We calculated the ionisation energy, band gap and electron affinity of 6 sheets that contain niobium with PBE, using CP2K 2026.2, and the results are listed below. Structure relaxation was done beforehand, using PBE+D3(BJ).

\begin{tabular}{lrrrr}
\hline
crystal & form & ionisation energy (eV) & band gap (eV) & electron affinity (eV) \\
\hline
NbS2Cl2 & 2 layers & 5.524 & 1.490 & 4.03 \\
Nb3Br8 & 2 layers & 4.574 & 0.233 & 4.34 \\
NbIBrO & 2 layers & 5.554 & 0.754 & 4.80 \\
NaNbCl6 & 2 layers & 7.621 & 2.226 & 5.40 \\
NbMoS4 & single layer & 6.021 & 0.000 & 5.91 \\
Nb2O5 & single layer & 9.308 & 2.832 & 6.48 \\
\hline
\end{tabular}

If you compare pairs of crystals, the one with the larger electron affinity mostly also has the higher ionisation energy. An example that breaks the pattern: Nb3Br8 (electron affinity 4.34 eV, ionisation energy 4.574 eV) and NbS2Cl2 (electron affinity 4.03 eV, ionisation energy 5.524 eV). Although the electron affinity of Nb3Br8 is larger, its ionisation energy is lower. Nb2O5 comes out on top in ionisation energy, at 9.308 eV, while Nb3Br8 sits at the bottom with 4.574 eV.